The table lists 8 films that contain caesium together with their ionisation energy, surface energy and minimum direct gap. All values were calculated with PBE in VASP.

```
crystal         crystal structure    film  ionisation energy (eV)  surface energy (J/m²)  minimum direct gap (eV)
CsCl(001)               rock salt  10.6 Å                    5.77                  0.087                    4.612
Cs3K2Cl5(110)              P4/mmm  11.5 Å                    5.35                  0.133                    4.199
CsNaF2(11-20)                R-3m   5.7 Å                    5.07                  0.194                    4.010
Cs2BrCl(10-10)               R-3m   5.9 Å                    5.35                  0.146                    3.908
CsRbI2(11-20)                R-3m   8.1 Å                    5.01                  0.149                    3.181
CsRbSnBr6(110)              F-43m   3.9 Å                    6.50                  0.083                    1.978
Cs2Se3(100)                Cmc2_1   4.1 Å                    4.45                  0.182                    1.498
Cs2PbCl6(111)               Fm-3m  18.8 Å                    6.95                  0.051                    1.490
```

- The ionisation energy ranges from 4.45 eV for Cs2Se3(100) to 6.95 eV for Cs2PbCl6(111). So Cs2PbCl6(111) has the highest value, and Cs2Se3(100) has the lowest.
- Compare any two crystals in the table. In most cases, the one with the higher surface energy has the lower ionisation energy.
- CsNaF2(11-20) and CsRbI2(11-20) run against this tendency. Although CsNaF2(11-20) has the higher surface energy (0.194 J/m², compared with 0.149 J/m² for CsRbI2(11-20)), its ionisation energy of 5.07 eV is higher than the 5.01 eV of CsRbI2(11-20).